# Densities of crystals of two elements

The table below lists the densities of 9 crystals of two elements, calculated with PBE in VASP. Unlike the other columns, the mean atomic mass comes from the formula alone, not from the calculations.

| crystal | structure | mean atomic mass (u) | density (g/cm³) |
|---|---|---|---|
| Be2Ge | antifluorite | 30.22 | 3.88 |
| KSi2 | Pcc2 | 31.76 | 1.62 |
| Be2Se | P4/nmm | 32.33 | 3.86 |
| Be5Te2 | P3m1 | 42.89 | 4.26 |
| WF3 | R-3m | 60.21 | 5.61 |
| PTe2 | Pn-3m | 95.39 | 4.56 |
| Ba3Si | Cu3Au type | 110.02 | 4.57 |
| NdMo | P3m1 | 120.09 | 8.83 |
| Os4C | Pm-3m | 154.59 | 19.55 |

At the two ends of the density range stand Os4C, at the top with 19.55 g/cm³, and KSi2, at the bottom with 1.62 g/cm³. Crystals with a higher density tend to have a higher mean atomic mass as well, though not without exceptions. Be2Ge goes against the trend when set beside KSi2. Its density is higher, 3.88 g/cm³ against 1.62 g/cm³, while its mean atomic mass is lower, 30.22 u against 31.76 u. One might expect KSi2 to be denser than Be2Ge, since its atoms are heavier. They also take up more room, however (32.57 Å³ per atom against 12.94 Å³), and this outweighs the extra mass.